## Results for films that contain titanium: mean nearest-neighbour distance and surface energy

For 10 films that contain titanium I calculated the mean nearest-neighbour distance and surface energy with PET-OMat-S, using UPET 0.3.1. The results are in the table.

```json
[
  {"crystal": "TiMo(010)", "crystal structure": "Cmmm", "film": "14.0 Å", "mean nearest-neighbour distance (Å)": 2.67, "surface energy (J/m²)": 1.95},
  {"crystal": "TiNbAl4(010)", "crystal structure": "Amm2", "film": "3.9 Å", "mean nearest-neighbour distance (Å)": 2.65, "surface energy (J/m²)": 1.83},
  {"crystal": "HfTiSi2Ge2(100)", "crystal structure": "C2", "film": "6.6 Å", "mean nearest-neighbour distance (Å)": 2.62, "surface energy (J/m²)": 1.48},
  {"crystal": "TiCrP(10-10)", "crystal structure": "P-62m", "film": "11.0 Å", "mean nearest-neighbour distance (Å)": 2.39, "surface energy (J/m²)": 2.36},
  {"crystal": "ZrTiN2(110)", "crystal structure": "P4/mmm", "film": "6.7 Å", "mean nearest-neighbour distance (Å)": 2.16, "surface energy (J/m²)": 1.05},
  {"crystal": "TiTaC2(110)", "crystal structure": "P4/mmm", "film": "6.6 Å", "mean nearest-neighbour distance (Å)": 2.16, "surface energy (J/m²)": 1.46},
  {"crystal": "Ti2CrN3(010)", "crystal structure": "Immm", "film": "6.3 Å", "mean nearest-neighbour distance (Å)": 2.05, "surface energy (J/m²)": 0.91},
  {"crystal": "Ti2VN3(001)", "crystal structure": "I4/mmm", "film": "6.3 Å", "mean nearest-neighbour distance (Å)": 2.04, "surface energy (J/m²)": 0.90},
  {"crystal": "TiNbO4(100)", "crystal structure": "Cmmm", "film": "9.9 Å", "mean nearest-neighbour distance (Å)": 1.94, "surface energy (J/m²)": 0.78},
  {"crystal": "Ti3O5(001)", "crystal structure": "Cmcm", "film": "9.9 Å", "mean nearest-neighbour distance (Å)": 1.90, "surface energy (J/m²)": 0.96}
]
```

There was a general tendency for a higher surface energy to go with a larger mean nearest-neighbour distance. One exception was TiCrP(10-10): its surface energy was higher than that of TiNbAl4(010) (2.36 J/m² against 1.83 J/m²), yet its mean nearest-neighbour distance was smaller (2.39 Å against 2.65 Å). In terms of mean nearest-neighbour distance, TiMo(010) was at the top with 2.67 Å and Ti3O5(001) at the bottom with 1.90 Å.